Here we turn to 6 crystals of space group P6_3/mcm. Their volume per atom and lattice parameter c, as listed in the table, come from calculations with PBE performed in SIESTA. Strictly speaking, the mean atomic mass is not an outcome of the calculations but a consequence of the composition given by the formula.

| crystal | volume per atom (Å³) | mean atomic mass (u) | c (Å) |
|---|---|---|---|
| Ti5Si3 | 15.61 | 40 | 5.14 |
| Mn5Si3 | 11.28 | 45 | 4.58 |
| Nb5Si3 | 16.42 | 69 | 5.28 |
| Hf5Si3 | 18.60 | 122 | 5.52 |
| Ta5Si3 | 16.19 | 124 | 5.28 |
| La5Pb3 | 35.92 | 165 | 7.11 |

The table shows a general tendency for the volume per atom to rise with the lattice parameter c, even if individual crystals depart from it.